The following table collects the calculated maximum lasting d-shell moment and maximum instantaneous d-shell moment of 14 crystals of three elements. The calculations were carried out in w2dynamics at the PBEsol+DMFT level. The structures used here are those obtained earlier by relaxation with r2SCAN. DMFT describes the paramagnet at 600 K.

```
crystal,max. lasting moment of a d shell (μB),max. instantaneous moment of a d shell (μB)
ZrTa8Nb (P-1),0.1,1.740
CrCoGe (P6_3/mmc),2.9,3.311
HfRu2Si2 (I4/mmm),0.0,1.411
LaNiBi (half-Heusler),0.0,0.956
CuPb2O3 (Immm),0.1,0.702
LaFeCo (Imma),2.0,2.439
Cu3SbS4 (Amm2),0.0,0.370
Ni3PtSi8 (Pm-3m),0.0,0.971
Ti3MoSi2 (Fmm2),0.1,1.766
FeRu5Sn6 (C2/m),2.6,2.774
ZrTiGe (P-62m),0.1,1.636
Sr2MnO3 (Immm),4.6,4.613
TaMoO4 (Cmmm),1.1,1.946
CrCo10W (Cm),0.6,2.068
```

- Crystals with a larger maximum instantaneous d-shell moment tend to have a larger maximum lasting d-shell moment as well.
- The tendency does not hold for HfRu2Si2 and CuPb2O3. With a maximum instantaneous d-shell moment of 1.411 μB, HfRu2Si2 exceeds CuPb2O3 (0.702 μB), but the maximum lasting d-shell moment of HfRu2Si2, 0.0 μB, is smaller than that of CuPb2O3, 0.1 μB.
- The largest maximum instantaneous d-shell moment in the table belongs to Sr2MnO3, with 4.613 μB, and the smallest to Cu3SbS4, with 0.370 μB.